**Band gap, formation energy and effective hole mass across crystals of space group Pmm2**

For 13 crystals of space group Pmm2, band gap, formation energy and effective hole mass were calculated with PBE using VASP 6.6.1. The results are tabulated below. Mean atomic masses are taken from the formulas, not from the calculations.

```
crystal      band gap (eV)  formation energy (eV/atom)  hole mass (mₑ)  mean atomic mass (u)
CdPb3Te3S              0.5                       −0.30            0.55                   144
YTlSeO                 0.5                       −1.67            0.55                    97
Zn4Te2SeS              0.9                       −0.57            0.21                    78
Al3InSb2As2            0.4                       −0.25            0.12                    74
Al2SbAs                0.6                       −0.30            0.29                    63
Zr3HfS8                0.9                       −1.32            0.40                    59
ZrHf2MoO8              0.5                       −3.00            2.11                    56
ZrHf2SiO8              1.7                       −2.98            1.49                    50
Al3Ga3As2P4            1.4                       −0.48            0.23                    47
TaVO5                  0.9                       −2.54            2.79                    45
Al7GaAs4P4             1.3                       −0.53            0.27                    43
ZrHfTiSiO8             3.0                       −3.06            2.23                    39
Ca2TiSnO6              2.6                       −2.60            1.67                    34
```

The effective hole mass and the formation energy largely run against each other: a larger effective hole mass usually comes with a lower formation energy. The trend does not hold for CdPb3Te3S and Zn4Te2SeS. With 0.55 mₑ against 0.21 mₑ, the effective hole mass of CdPb3Te3S is larger, while its formation energy, −0.30 eV/atom against −0.57 eV/atom, is higher. Likewise, TaVO5 combines a larger effective hole mass than ZrHf2MoO8 (2.79 mₑ versus 2.11 mₑ) with a higher formation energy (−2.54 eV/atom versus −3.00 eV/atom). Separating the 6 crystals that contain oxygen gives a mean effective hole mass of 1.81 mₑ for them and 0.30 mₑ for the rest.